This table contains 16 point defects in crystals that contain oxygen and their defect formation energy and maximum gap near the Fermi level, each calculated with PBE in VASP.

| crystal | crystal structure | defect | defect formation energy (eV) | max. gap near the Fermi level (eV) |
|---|---|---|---|---|
| Si3GeO8 | C2 | O vacancy (site 4 of 4), cell of 23 atoms | 5.019 | 4.5 |
| MgAl4CdO8 | F-43m | Li interstitial, cell of 29 atoms | 2.805 | 3.3 |
| Mg2ZnO3 | Immm | Li interstitial, cell of 31 atoms | 3.143 | 2.7 |
| La4MgS6O | P6_3mc | Mg-on-La antisite (10-fold site), cell of 24 atoms | 4.261 | 2.6 |
| HfGeO4 | Cmmm | Ge vacancy, cell of 23 atoms | 10.198 | 2.6 |
| ScInO3 | P6_3/mmc | O interstitial, cell of 31 atoms | 1.358 | 2.1 |
| Li2BiAsO6 | R3 | Bi interstitial, cell of 41 atoms | -0.704 | 1.9 |
| BiVO4 | Pbcn | Bi-on-V antisite, cell of 48 atoms | 6.845 | 1.9 |
| LuTaSi2O8 | I-4 | O vacancy (site 1 of 2), cell of 23 atoms | 5.328 | 1.7 |
| Mg3Zn5O8 | Pm | Mg-on-Zn antisite (site 2 of 5), cell of 32 atoms | -2.456 | 1.7 |
| TaNb2BiO10 | Amm2 | O vacancy (site 2 of 6), cell of 27 atoms | -0.855 | 1.6 |
| MgZn3O4 | Cm | O vacancy (site 4 of 8), cell of 31 atoms | 4.257 | 1.2 |
| TaNbO5 | Pmm2 | O interstitial, cell of 29 atoms | 3.251 | 1.0 |
| SiGeSn2O8 | Pmmm | Ge-on-Sn antisite (site 2 of 2), cell of 24 atoms | 0.259 | 0.9 |
| In2O3 | Ia-3 | In vacancy (site 1 of 2), cell of 39 atoms | 8.546 | 0.9 |
| MgNiO2 | R-3m | Ni vacancy, cell of 27 atoms | 1.411 | 0.8 |

No consistent relation between the maximum gap near the Fermi level and the defect formation energy is apparent here. The largest maximum gap near the Fermi level in the table belongs to the O vacancy in Si3GeO8, at 4.5 eV. The smallest maximum gap near the Fermi level belongs to the Ni vacancy in MgNiO2, at 0.8 eV. Defect energies are for neutral defects, with atoms exchanged with the pure elements.